## Volume per atom, formation energy and density across a set of crystals that contain tantalum

In this section we turn to 12 crystals that contain tantalum, whose volume per atom, formation energy and density were calculated with PBEsol using VASP and are set out in the table below.

| crystal | structure | volume per atom (Å³) | formation energy (eV/atom) | density (g/cm³) |
|---|---|---|---|---|
| TaMnAl10 | P312 | 15.05 | −0.1572 | 4.649 |
| TaSbO5 | Pmc2_1 | 13.80 | −2.1004 | 6.580 |
| Li4Ta3NbO12 | R3 | 10.52 | −2.7620 | 6.753 |
| TaMoO4 | I4_1md | 11.32 | −2.3901 | 8.337 |
| Ta2Al3 | I4/mmm | 16.37 | −0.1311 | 8.982 |
| Ta4V6SiGe | P-3m1 | 14.44 | −0.3260 | 10.827 |
| TaNbCN | Cm | 10.68 | −0.9549 | 11.656 |
| Ta2NbC3 | P-62m | 11.34 | −0.2349 | 11.979 |
| TaNbWC3 | P3m1 | 10.73 | −0.3808 | 12.735 |
| Ta3CN2 | Ama2 | 11.49 | −1.0153 | 14.044 |
| Ta6InSn | Pm-3 | 18.24 | 0.0183 | 15.015 |
| Ta5V | Cmmm | 16.96 | 0.0362 | 15.593 |

The formation energy broadly follows the volume per atom, so that crystals whose volume per atom is larger tend to have a formation energy that is higher too. A departure from this tendency is seen for TaSbO5 and TaNbWC3. Of the two, TaSbO5 has the larger volume per atom, 13.80 Å³ compared with 10.73 Å³, whereas its formation energy, −2.1004 eV/atom, is lower than the −0.3808 eV/atom of TaNbWC3. TaMoO4 and TaNbCN form another such case. The volume per atom of TaMoO4 (11.32 Å³) is larger than that of TaNbCN (10.68 Å³), and still the formation energy of TaMoO4 is lower, at −2.3901 eV/atom compared with −0.9549 eV/atom. Li4Ta3NbO12, with a volume per atom of 10.52 Å³, and TaNbCN, with 10.68 Å³, are hardly to be told apart by this measure, but their formation energies, −2.7620 eV/atom and −0.9549 eV/atom, are clearly different. Of the crystals listed, Ta6InSn has the largest volume per atom, 18.24 Å³, and Li4Ta3NbO12 the smallest, at 10.52 Å³. Grouping the crystals shows a mean volume per atom of 10.82 Å³ for the 4 that contain niobium, set against 14.71 Å³ for all the others.